We report the mean nearest-neighbour distance and longitudinal speed of sound of 9 crystals of two elements, calculated at the PBE+D4 level with VASP.

```
crystal    structure  mean nearest-neighbour distance (Å)  longitudinal speed of sound (km/s)
AlAs        wurtzite                                2.452                                5.81
InP      zinc blende                                2.551                                4.76
GaAs     zinc blende                                2.453                                4.90
AlSb     zinc blende                                2.665                                4.71
AlP      zinc blende                                2.360                                8.01
CsBr       rock salt                                3.650                                2.27
GaP      zinc blende                                2.352                                6.14
CsI        rock salt                                3.864                                2.01
GaAs        wurtzite                                2.450                                4.88
```

The longitudinal speed of sound and the mean nearest-neighbour distance broadly move in opposite directions: where the former is higher, the latter is usually smaller. Comparing AlAs with GaAs (wurtzite) illustrates a departure from the trend. With a longitudinal speed of sound of 5.81 km/s against 4.88 km/s, AlAs might be expected to follow the pattern, yet its mean nearest-neighbour distance of 2.452 Å is larger than the 2.450 Å found for GaAs (wurtzite).